## Calculated ionisation energy and electron affinity for single layers

Below are the ionisation energy and electron affinity of 8 single layers, all calculated with RPBE using PySCF. For the structures, I used the result of a relaxation with PBEsol done before these runs.

| crystal | ionisation energy (eV) | electron affinity (eV) |
|---|---|---|
| W2MoTe6 | 4.64 | 3.4 |
| PdPtSe2S2 | 5.11 | 3.9 |
| WMo2Te6 | 4.71 | 3.5 |
| WTe2 | 4.57 | 3.3 |
| PdPtTe2S2 | 4.75 | 3.7 |
| ZrSnSe2S2 | 6.25 | 6.2 |
| Ti2SeS3 | 6.28 | 5.8 |
| MoTe2 | 4.77 | 3.6 |

Where the electron affinity is larger, the ionisation energy is mostly higher too. An exception to this is PdPtTe2S2. Its electron affinity (3.7 eV) is larger than that of MoTe2 (3.6 eV), yet its ionisation energy (4.75 eV) is lower than the 4.77 eV of MoTe2. Crystals that contain selenium (3 of them) average 5.88 eV in ionisation energy, while the others average 4.69 eV.